Data set on films that contain germanium, with minimum direct gap, ionisation energy and electron affinity

PBE+D3 calculations in SIESTA 5.4.2 gave the minimum direct gap, ionisation energy and electron affinity listed here for 6 films that contain germanium. Relaxation of the structures had been done with PBEsol, ahead of the calculations listed here.

```
crystal,crystal structure,film,minimum direct gap (eV),ionisation energy (eV),electron affinity (eV)
SiGeO4(001),P-42_1m,5.6 Å,2.970,7.938,5.2
ZnGeN2(11-20),R3m,8.0 Å,0.479,5.341,4.9
Si2GeN4(010),P2_1/m,5.9 Å,1.643,6.048,4.4
MgGeN2(11-20),P3m1,8.0 Å,0.761,4.701,3.9
SiGeSn(100),Imm2,"8.3 Å, H-capped",0.830,4.417,3.6
Li2ZnGeO4(010),C2/m,5.8 Å,2.843,6.240,3.4
```

Where the ionisation energy was higher, the minimum direct gap was mostly larger too. The comparison of ZnGeN2(11-20) with SiGeSn(100) ran the other way. With 5.341 eV against 4.417 eV, ZnGeN2(11-20) had the higher ionisation energy, yet its minimum direct gap of 0.479 eV was smaller than the 0.830 eV of SiGeSn(100).